# Table of band gap, effective electron mass, formation energy and volume per atom for crystals of space group P3m1 that contain sulfur

For 9 crystals of space group P3m1 that contain sulfur, the band gap, effective electron mass, formation energy and volume per atom were calculated with PBEsol, using GPAW, and are collected in the following table.

\begin{tabular}{lrrrr}
\hline
crystal & band gap (eV) & electron mass (mₑ) & formation energy (eV/atom) & volume per atom (Å³) \\
\hline
CdSnTeS & 0.4 & 0.38 & -0.2697 & 32.19 \\
CdPbS2 & 1.0 & 0.39 & -0.4470 & 28.93 \\
MgZnPbS3 & 0.6 & 0.28 & -0.8203 & 19.37 \\
MgPbS2 & 1.1 & 0.47 & -0.8256 & 27.69 \\
NaLiS2 & 1.1 & 0.49 & -0.8777 & 18.99 \\
Sc2CS & 1.2 & 1.13 & -0.8889 & 19.39 \\
MgZn2S3 & 2.3 & 0.19 & -1.0120 & 20.28 \\
MgZnS2 & 2.4 & 0.20 & -1.1084 & 20.86 \\
Mg5HgS6 & 1.4 & 0.24 & -1.2253 & 23.04 \\
\hline
\end{tabular}

A tendency can be seen for the band gap to be smaller where the formation energy is higher. This does not hold for CdPbS2 and MgZnPbS3. The formation energy of CdPbS2 is higher (-0.4470 eV/atom against -0.8203 eV/atom), but its band gap is larger, at 1.0 eV against 0.6 eV.

Band gaps calculated with PBEsol are usually smaller than measured ones.